Table of Fermi velocity and density of states near the Fermi level for crystals of three elements

Fermi velocity and density of states near the Fermi level were calculated for 12 crystals of three elements with WC in FLEUR and are collected below. Geometry from a prior relaxation with PBE. The mean atomic mass column comes from the formula, not from the calculations.

```json
[
  {"crystal": "CoBC (P-6m2)", "mean Fermi velocity (×10⁵ m/s)": 1.902, "mean atomic mass (u)": 27.3, "DOS within 0.2 eV of the Fermi level (states/eV per atom)": 1.0},
  {"crystal": "VSi2B (R3m)", "mean Fermi velocity (×10⁵ m/s)": 4.636, "mean atomic mass (u)": 29.5, "DOS within 0.2 eV of the Fermi level (states/eV per atom)": 0.4},
  {"crystal": "Ti2SiGe (C2/m)", "mean Fermi velocity (×10⁵ m/s)": 3.365, "mean atomic mass (u)": 49.1, "DOS within 0.2 eV of the Fermi level (states/eV per atom)": 0.5},
  {"crystal": "NbMoN2 (P-3m1)", "mean Fermi velocity (×10⁵ m/s)": 5.919, "mean atomic mass (u)": 54.2, "DOS within 0.2 eV of the Fermi level (states/eV per atom)": 0.4},
  {"crystal": "Co2NiCu (I4/mmm)", "mean Fermi velocity (×10⁵ m/s)": 2.599, "mean atomic mass (u)": 60.0, "DOS within 0.2 eV of the Fermi level (states/eV per atom)": 1.2},
  {"crystal": "MnGaNi2 (Heusler)", "mean Fermi velocity (×10⁵ m/s)": 4.161, "mean atomic mass (u)": 60.5, "DOS within 0.2 eV of the Fermi level (states/eV per atom)": 0.7},
  {"crystal": "AlCu2Rh (P4/mmm)", "mean Fermi velocity (×10⁵ m/s)": 6.274, "mean atomic mass (u)": 64.2, "DOS within 0.2 eV of the Fermi level (states/eV per atom)": 0.2},
  {"crystal": "TaAl2Cu (I4/mmm)", "mean Fermi velocity (×10⁵ m/s)": 2.703, "mean atomic mass (u)": 74.6, "DOS within 0.2 eV of the Fermi level (states/eV per atom)": 1.1},
  {"crystal": "In2NiSn (P4/mmm)", "mean Fermi velocity (×10⁵ m/s)": 7.310, "mean atomic mass (u)": 101.8, "DOS within 0.2 eV of the Fermi level (states/eV per atom)": 0.5},
  {"crystal": "Ni2WSb (Heusler)", "mean Fermi velocity (×10⁵ m/s)": 2.482, "mean atomic mass (u)": 105.7, "DOS within 0.2 eV of the Fermi level (states/eV per atom)": 1.3},
  {"crystal": "NbWMo2 (P2/m)", "mean Fermi velocity (×10⁵ m/s)": 7.197, "mean atomic mass (u)": 117.2, "DOS within 0.2 eV of the Fermi level (states/eV per atom)": 0.5},
  {"crystal": "HgPbTe2 (R-3m)", "mean Fermi velocity (×10⁵ m/s)": 6.354, "mean atomic mass (u)": 165.7, "DOS within 0.2 eV of the Fermi level (states/eV per atom)": 0.4}
]
```

The highest density of states near the Fermi level belongs to Ni2WSb (1.3 states/eV per atom) and the lowest to AlCu2Rh (0.2 states/eV per atom). Where the Fermi velocity is higher, the density of states near the Fermi level is mostly lower.

Exception: In2NiSn has the higher Fermi velocity (7.310 ×10⁵ m/s vs 4.636 ×10⁵ m/s for VSi2B), but its density of states near the Fermi level is higher (0.5 states/eV per atom vs 0.4 states/eV per atom). Another exception: the Fermi velocity of NbWMo2 is higher than that of NbMoN2 (7.197 ×10⁵ m/s vs. 5.919 ×10⁵ m/s), yet the density of states near the Fermi level of NbWMo2 is higher (0.5 states/eV per atom vs. 0.4 states/eV per atom). Crystals that contain nickel: 4, mean density of states near the Fermi level 0.9 states/eV per atom. All others: mean 0.6 states/eV per atom.